**Calculated elastic constant C11 and maximum zone-centre phonon frequency without LO shift for crystals of four elements**

For 19 crystals of four elements, I give the elastic constant C11 and maximum zone-centre phonon frequency without LO shift below. These are calculated values, obtained with PET-OMat-S+D3(BJ) as implemented in UPET. I took the mean atomic mass from the formula, not from the calculations.

```
crystal      structure  mean atomic mass (u)  C11 (GPa)  max. phonon at Γ, no LO shift (cm⁻¹)
LuScB2S6           R-3                    43     136.19                                   833
Al4SeC2S           I-4                    30     174.20                                   763
InBSbP             R3m                    70     130.07                                   679
Al4TeSeS2         P3m1                    47      87.59                                   464
Ge2Sn2SeS7        P3m1                    57     126.29                                   379
KLaBrN             R3m                    68      82.54                                   376
ZnAlGaSe4          I-4                    68      63.22                                   372
AlGa2SbAs2       I-4m2                    73     115.34                                   359
AlGa2In3As6       P3m1                    80     100.90                                   352
Ga3InSe2S2        P3m1                    68      90.78                                   318
Ga8Te2Se3S3       P3m1                    72      85.76                                   311
Zn3CdSeS3          R3m                    60     111.43                                   309
AlGa2In3Sb6       P3m1                   103      72.13                                   309
Ga3InTeSe3        P3m1                    86      69.26                                   287
Cd4Te2SeS          R3m                   102      66.17                                   262
Cd4Te2SeS        P-42m                   102      57.22                                   243
Cs2SnPbCl6        P4/m                    80      28.53                                   237
In4Te2SeS         P3m1                   103      56.46                                   234
ZnCdHgSe3         P3m1                   103      71.96                                   222
```

Where the maximum zone-centre phonon frequency without LO shift is higher, the mean atomic mass is usually lower. Compare AlGa2SbAs2 with Zn3CdSeS3: AlGa2SbAs2 has the higher maximum zone-centre phonon frequency without LO shift (359 cm⁻¹ versus 309 cm⁻¹), but a mean atomic mass (73 u) that is higher than that of Zn3CdSeS3 (60 u). The maximum zone-centre phonon frequency without LO shift is highest for LuScB2S6 and lowest for ZnCdHgSe3, at 833 cm⁻¹ and 222 cm⁻¹ respectively.